### Volume per atom and lattice parameter c across crystals of the NiAs type that contain gold

The numbers below are calculated, not measured: volume per atom and lattice parameter c for 6 crystals of the NiAs type that contain gold, obtained with LDA in Quantum ESPRESSO 7.5. Keep in mind that the mean atomic mass comes from the formula, not from the calculations.

```
crystal  volume per atom (Å³)  mean atomic mass (u)   c (Å)
ZnAu                    17.42                 131.2  5.3426
CdAu                    20.66                 154.7  5.3580
LiAu                    16.96                 102.0  5.3214
MgAu                    19.77                 110.6  5.3395
AuSn                    21.90                 157.8  5.4940
AuHg                    21.34                 198.8  5.3920
```

If you sort by volume per atom, AuSn comes out on top with 21.90 Å³ and LiAu at the bottom with 16.96 Å³. There is a general tendency for the volume per atom to be larger when the lattice parameter c is larger, but it is a tendency, not a strict rule. ZnAu and MgAu go against the trend. The lattice parameter c is larger for ZnAu (5.3426 Å versus 5.3395 Å), but the volume per atom of ZnAu (17.42 Å³) is smaller than that of MgAu (19.77 Å³).